### Crystals of space group C2/m: calculated band gaps

The band gaps given below for 9 crystals of space group C2/m come from calculations with B1WC in VASP 6.6.1. We took structures that had already been relaxed with r2SCAN. The mean atomic mass listed in the table is taken from the formula rather than from the calculations.

| crystal | band gap (eV) | mean atomic mass (u) |
|---|---|---|
| TaGaO4 | 5.6 | 52.4 |
| NbGaO4 | 5.0 | 37.8 |
| Y2ScCu3O6 | 3.8 | 42.5 |
| Y2ScAg3O6 | 3.6 | 53.5 |
| Nb2O5 | 3.6 | 38.0 |
| Ca5SeS4 | 3.2 | 40.8 |
| Mg6Te5Se | 1.3 | 71.9 |
| Pb5SeS4 | 0.9 | 124.3 |
| Sn6Te5Se | 0.2 | 119.1 |

As a rule, though not in every case, the crystals with a larger band gap are those with a lower mean atomic mass. TaGaO4 and Nb2O5 go against this tendency: with a band gap of 5.6 eV, TaGaO4 exceeds Nb2O5 (3.6 eV) in this respect, yet its mean atomic mass, 52.4 u, is higher than that of Nb2O5, 38.0 u. The 4 crystals that contain selenium have a mean band gap of 1.4 eV, compared with 4.3 eV for the others.